The following values of minimum direct gaps were calculated for 13 crystals of two elements with r2SCAN+D3(BJ), using GPAW. The calculations used structures previously relaxed with PBEsol. The column of mean atomic mass follows from composition alone.

```
crystal    structure  mean atomic mass (u)  minimum direct gap (eV)
SiO2          P3_221                 20.03                     6.84
AlSb        wurtzite                 74.37                     1.41
GaP         wurtzite                 50.35                     1.81
AlN         wurtzite                 20.49                     4.91
SnO2          P3_221                 50.24                     2.34
SiO2          rutile                 20.03                     6.44
HgF2        fluorite                 79.53                     1.68
Mg3Sb2         P-3m1                 63.29                     1.72
Ga2Te5          I4/m                111.06                     1.03
CsBr       CsCl type                106.41                     5.35
GeO2          P3_221                 34.88                     4.15
Al2O3           C2/m                 20.39                     5.84
BP       zinc blende                 20.89                     3.61
```

In most cases, a higher mean atomic mass goes with a smaller minimum direct gap. The tendency does not hold for CsBr and GaP. Although CsBr has the higher mean atomic mass, 106.41 u compared with 50.35 u, its minimum direct gap of 5.35 eV is larger than the 1.81 eV of GaP. For the 5 crystals that contain oxygen, the mean minimum direct gap is 5.12 eV. For the remaining crystals it is 2.69 eV. At 6.84 eV, the minimum direct gap of SiO2 (P3_221) is the largest in the set. That of Ga2Te5, 1.03 eV, is the smallest.